This memo covers 15 point defects in crystals that contain nitrogen. Their maximum gap near the Fermi level and maximum atomic spin moment come from PBEsol calculations run in GPAW and are given in the table that follows.

```
crystal    crystal structure                                                                defect  max. gap near the Fermi level (eV)  max. spin moment of an atom (μB)
BN                    Cmc2_1  N vacancy, −3% biaxial strain in the (10-10) plane, cell of 31 atoms                                 3.4                              0.09
AlN                 wurtzite                                                               6.25% C                                 3.4                              0.17
ScAl5N6                   Cm                                             C-doped, cell of 36 atoms                                 3.1                              0.16
Mg2NCl                  R-3m                                          Mg vacancy, cell of 27 atoms                                 2.4                              0.16
AlB5N6                    R3                             N vacancy (site 1 of 4), cell of 47 atoms                                 2.3                              0.14
Si5GeN8                  I-4                                                               6.25% C                                 2.2                              0.23
ScAl4InN6                 Cm                                            Pb-doped, cell of 36 atoms                                 1.9                              0.13
Si3N4                   P31c                                            Sb-doped, cell of 28 atoms                                 1.6                              0.20
Ge2SiN4                I-42d                                                                25% In                                 1.6                              0.08
Hf2SN2                  Immm                                      N interstitial, cell of 26 atoms                                 1.5                              0.18
Ge3N4                 P6_3/m                                                               6.25% C                                 1.1                              0.24
Si3Ge3N8                  R3                   N vacancy (next to 1 Ge and 2 Si), cell of 27 atoms                                 1.1                              0.19
NbNO                  P2_1/c                                                               12.5% C                                 0.9                              0.13
InAlN2                    Cm                                             C-doped, cell of 36 atoms                                 0.6                              0.15
Sc4AlN5                 I4/m                                          Sc vacancy, cell of 29 atoms                                 0.6                              0.09
```

No clear trend links maximum atomic spin moment to maximum gap near the Fermi level in this set of crystals.